### Values of distance to the site's neighbours, change in volume per atom and maximum atomic spin moment for point defects in crystals that contain gallium

The table lists distance to the site's neighbours, change in volume per atom and maximum atomic spin moment for 8 point defects in crystals that contain gallium. All values were calculated with PBEsol in VASP 6.6.1.

```
crystal	crystal structure	defect	mean distance to neighbours (Å)	change in volume (%)	max. spin moment of an atom (μB)
GaAs	wurtzite	5.56% Fe	2.3352	-0.79	2.536
Ga2In4Sb3P3	P3m1	25% Ti	2.4581	-0.13	0.715
GaInO3	R32	8.33% N	2.0940	0.90	0.459
Al7GaN8	Pm	6.25% C	1.9562	1.12	0.280
Al2GaInO6	Cm	P-doped, cell of 30 atoms	2.3220	6.15	0.278
AlGaO3	R32	Pb-doped, cell of 40 atoms	2.2663	3.57	0.247
GaNi6Si	P4/mmm	4.17% Pt	2.5195	1.77	0.129
AlGa3O6	Cm	11.1% Zn	2.0732	0.73	0.125
```

Across this table, knowing the distance to the site's neighbours of a crystal says little about its maximum atomic spin moment. For GaAs with 5.56% Fe the distance to the site's neighbours is 2.3352 Å, close to the 2.3220 Å of P-doped Al2GaInO6. The maximum atomic spin moment of GaAs with 5.56% Fe, 2.536 μB, differs clearly from the 0.278 μB of P-doped Al2GaInO6. The 4 crystals that contain aluminium have a mean distance to the site's neighbours of 2.1544 Å. For the others the mean is 2.3517 Å.